Here we look at 17 crystals of two elements. Their volume per atom, density and minimum direct gap were calculated with SCAN in VASP and are given in the table. The mean atomic mass in the table is not a result of the calculations. It follows directly from the formula.

| crystal | structure | volume per atom (Å³) | mean atomic mass (u) | density (g/cm³) | minimum direct gap (eV) |
|---|---|---|---|---|---|
| IrSb3 | Im-3 | 24.776 | 139 | 9.341 | 0.318 |
| BaTe | rock salt | 43.840 | 132 | 5.017 | 2.336 |
| ZnTe | zinc blende | 28.168 | 96 | 5.688 | 1.617 |
| PbS2 | I4/mcm | 23.484 | 90 | 6.395 | 1.004 |
| Rb2Se | antifluorite | 43.126 | 83 | 3.208 | 2.467 |
| BaCl2 | fluorite | 32.637 | 69 | 3.531 | 6.080 |
| SiGe3 | P-6m2 | 22.095 | 61 | 4.622 | 0.500 |
| GeS | R3m | 20.386 | 52 | 4.264 | 0.535 |
| ZnS | zinc blende | 19.356 | 49 | 4.180 | 2.709 |
| InF3 | ReO3 type | 17.674 | 43 | 4.036 | 5.325 |
| GaN | zinc blende | 11.419 | 42 | 6.088 | 2.033 |
| GeO2 | I4_1/amd | 10.363 | 35 | 5.589 | 3.683 |
| MgCl2 | Pnnm | 21.264 | 32 | 2.478 | 5.847 |
| Si3P4 | P-43m | 18.589 | 30 | 2.656 | 0.789 |
| MgS | zinc blende | 22.448 | 28 | 2.085 | 4.174 |
| SiC | P-6m2 | 10.892 | 20 | 3.057 | 3.216 |
| B2O3 | Cmc2_1 | 7.434 | 14 | 3.110 | 9.598 |

On the whole, the volume per atom goes up with the mean atomic mass: where the mean atomic mass is higher, the volume per atom tends to be larger too. The tendency does not hold everywhere. Compare InF3 and MgS: the mean atomic mass is 43 u for InF3 and 28 u for MgS, while the volume per atom is 17.674 Å³ for InF3 and 22.448 Å³ for MgS, so the volume per atom of InF3 is smaller.

IrSb3 and Rb2Se are another exception: IrSb3 has the higher mean atomic mass (139 u against 83 u), yet its volume per atom is smaller, at 24.776 Å³ compared with 43.126 Å³. The volume per atom spans from 7.434 Å³ for B2O3 to 43.840 Å³ for BaTe.